Calculated gap between filled and empty levels and maximum atomic spin moment of point defects in crystals that contain aluminium

This section turns to 12 point defects in crystals that contain aluminium, whose gap between filled and empty levels and maximum atomic spin moment were computed with HSE06 as implemented in VASP and are listed in the table that follows. Before these calculations were carried out, the crystal structures had been relaxed with a different method, PBEsol.

```
crystal     crystal structure                                                                         defect  gap between filled and empty levels (eV)  max. spin moment of an atom (μB)
Li2AlFeO4              Pmn2_1                                                      S-doped, cell of 32 atoms                                       3.4                              4.15
Al5GaSb6                   Cm                                     Sb vacancy (site 6 of 6), cell of 35 atoms                                       0.0                              0.07
ScAlCdO4                  R3m                                                   Cd vacancy, cell of 27 atoms                                       0.7                              0.49
Al4As3P                  Pmm2    Al-on-P antisite, −2.4% biaxial strain in the (001) plane, cell of 32 atoms                                       0.4                              0.00
AlP                      Imm2             P vacancy, −1% biaxial strain in the (110) plane, cell of 31 atoms                                       0.2                              0.09
Al3AsP2                  C222                     As-on-Al antisite (next to 2 As and 2 P), cell of 24 atoms                                       0.0                              0.00
AlGaCu2O4               P-3m1  Cu-on-Ga antisite, −1.2% biaxial strain in the (0001) plane, cell of 32 atoms                                       0.6                              0.96
AlN                  wurtzite                                                                       5.56% Zn                                       0.6                              0.35
Cr3AlCl4O4                  –                              Cr vacancy (6-fold site), sheet, cell of 23 atoms                                       0.6                              2.73
Al6SbAs5                 P31m                              Al-on-As antisite (site 1 of 2), cell of 36 atoms                                       0.4                              0.16
Al4AsP3                 I-42m            Sn-doped, −0.5% biaxial strain in the (001) plane, cell of 32 atoms                                       0.0                              0.40
Al2O3                    C2/m                                                     Er-doped, cell of 60 atoms                                       6.2                              2.96
```

The mean maximum atomic spin moment is 2.26 μB among the 5 crystals that contain oxygen and 0.15 μB among those that do not. The maximum atomic spin moment and the gap between filled and empty levels broadly move together in this set, so that crystals with a larger maximum atomic spin moment mostly show a larger gap between filled and empty levels as well. The comparison between Sn-doped Al4AsP3 and the Al-on-P antisite in Al4As3P does not fit this picture. The maximum atomic spin moment of Sn-doped Al4AsP3 is 0.40 μB, larger than the 0.00 μB of the Al-on-P antisite in Al4As3P, but the gap between filled and empty levels of Sn-doped Al4AsP3 is smaller, at 0.0 eV compared with 0.4 eV.